The table lists the transverse speed of sound, density, Young's modulus and elastic constant C13 of 11 crystals that contain germanium, calculated with PBEsol in the unnamed code.

```
crystal      structure  transverse speed of sound (km/s)  density (g/cm³)  Young's modulus (GPa)  C13 (GPa)
TiMoGe           P-62m                             2.919              7.8                    178        133
Ti3Nb3SiGe2      P-62m                             3.594              6.9                    229        129
WMoSi2Ge2       P4/mmm                             4.241              9.5                    400         95
SiGe3            P-4m2                             3.386              4.6                    129         48
Al4GeSb2Se       I-42m                             2.730              4.0                     75         42
LiScGe          P6_3mc                             3.863              4.1                    145         40
Ge3Pb            P-4m2                             2.011              6.5                     68         38
Si7Ge5            P3m1                             3.967              3.7                    141         36
SiGe11            P3m1                             3.056              5.1                    116         27
Sc5GeTe4          I4/m                             2.573              5.7                     95         23
Sr6SiGeO2       P4/mmm                             3.042              4.4                     97         23
```

The Young's modulus ranges from 68 GPa for Ge3Pb to 400 GPa for WMoSi2Ge2. Sorting by Young's modulus shows a tendency: a higher Young's modulus is usually paired with a higher transverse speed of sound. Compare TiMoGe and SiGe3. The Young's modulus is 178 GPa for TiMoGe and 129 GPa for SiGe3, and the transverse speed of sound is 2.919 km/s for TiMoGe and 3.386 km/s for SiGe3. The crystal with the higher Young's modulus thus has the lower transverse speed of sound, against the tendency. Some of these crystals exist only on paper, and calculations of this kind do not show which ones can be made.